This table lists the work function and density of states near the Fermi level of 12 films that contain palladium, calculated with PBEsol in SIESTA 5.4.2. Prior to these calculations, all structures had been relaxed using PBE.

```
crystal           crystal structure                     film  work function (eV)  DOS within 0.2 eV of the Fermi level (states/eV per atom)
Co2Ni2PdPt(001)                   –  13 Å, Pd at the surface                4.72                                                       1.31
PdPtSiGe(010)                P2_1/m                    3.6 Å                4.82                                                       0.67
Pd2SiGe(100)                   Pmma                    7.3 Å                4.78                                                       0.36
Pd4Pt2Si2Ge(110)               Amm2                    5.2 Å                4.68                                                       0.45
NiPdGe2(010)                 P2_1/m                    7.1 Å                4.46                                                       0.48
Fe3Pd2Pt(110)                P4/mmm                    7.7 Å                4.52                                                       1.01
Ba2PdO3(100)                   Immm                    9.7 Å                2.12                                                       0.27
Ni3Pd2PtSi3(010)               Amm2                    5.3 Å                4.59                                                       0.32
Ta2Al3Pd3(100)                    –   8 Å, Pd at the surface                4.39                                                       0.84
Co2PdPt(110)                   Pmmm                    8.7 Å                5.03                                                       1.28
PdSe2(100)                     Pbca                   12.6 Å                5.09                                                       0.48
NiPd(11-20)                    R-3m                    5.4 Å                4.55                                                       1.88
```

Values of the density of states near the Fermi level lie between 0.27 states/eV per atom, for Ba2PdO3(100), and 1.88 states/eV per atom, for NiPd(11-20). Within the present data, the work function gives little indication of the density of states near the Fermi level. Although their work function is almost equal, 4.72 eV for Co2Ni2PdPt(001) and 4.78 eV for Pd2SiGe(100), the density of states near the Fermi level differs markedly: 1.31 states/eV per atom against 0.36 states/eV per atom.